## Table of calculated net spin moment per atom and lattice parameter a: crystals of space group F-43m that contain boron

Listed below are 13 crystals of space group F-43m that contain boron together with their net spin moment per atom and lattice parameter a. Each value comes from a calculation with PBE in VASP 6.6.1.

```
crystal      net moment per atom (μB)  a (Å)
ScVIr6B                         0.050   7.97
Co5Ni5B2                        0.677   9.85
Li5Co5B2                        0.442  10.04
MnCo21MoB6                      0.776  10.43
VMn12Fe10B6                     0.811  10.48
InNi22B6                        0.015  10.49
Mn4Fe18MoB6                     1.171  10.53
Mn22WB6                         0.578  10.54
Ni2Cu3Pd5B2                     0.043  10.56
Fe22WB6                         1.451  10.59
Fe5Pd5B2                        1.152  10.61
Fe2Cu3Pd5B2                     0.432  10.64
Ni5Au3Pd2B2                     0.211  10.68
```

Of the crystals in the table, Ni5Au3Pd2B2 has the largest lattice parameter a, at 10.68 Å, and ScVIr6B has the smallest, at 7.97 Å. There is no clear connection between the lattice parameter a and the net spin moment per atom of these crystals. Ni2Cu3Pd5B2 and Fe5Pd5B2 have nearly the same lattice parameter a (10.56 Å and 10.61 Å), yet their values of net spin moment per atom differ clearly: 0.043 μB and 1.152 μB.